**Crystals of space group P-43m that contain sulfur, calculated lattice parameter a and band gap**

The table below lists the lattice parameter a and band gap of 14 crystals of space group P-43m that contain sulfur, as calculated with PBEsol in Quantum ESPRESSO. The mean atomic mass is included for reference. It is obtained from the formula, not from the calculations.

```
crystal    a (Å)  band gap (eV)  mean atomic mass (u)
Cs4MoS4   6.8564            0.2                 83.98
Rb4MoS4   6.5983            0.2                 62.90
Rb4WS4    6.5982            0.0                 72.66
Rb4RuS4   6.5584            0.2                 63.46
K3Li5S4   6.4580            2.7                 23.35
Na7LiS4   6.4223            2.5                 24.68
Hg4Te3S   6.3683            0.0                152.15
Hg4Se3S   6.0740            0.0                133.92
NbAg3S4   5.9348            1.7                 68.09
ZnHg3S4   5.7465            0.0                 99.42
KVCu3S4   5.6911            0.0                 45.44
KMnCu3S4  5.6639            0.0                 45.88
Zn3HgS4   5.4807            1.2                 65.62
Be4Te3S   5.4188            1.6                 56.36
```

The largest lattice parameter a in the table is found for Cs4MoS4 (6.8564 Å), the smallest for Be4Te3S (5.4188 Å). No clear relation between the mean atomic mass and the lattice parameter a is seen in this table.

With PBEsol, calculated band gaps usually fall below the measured values.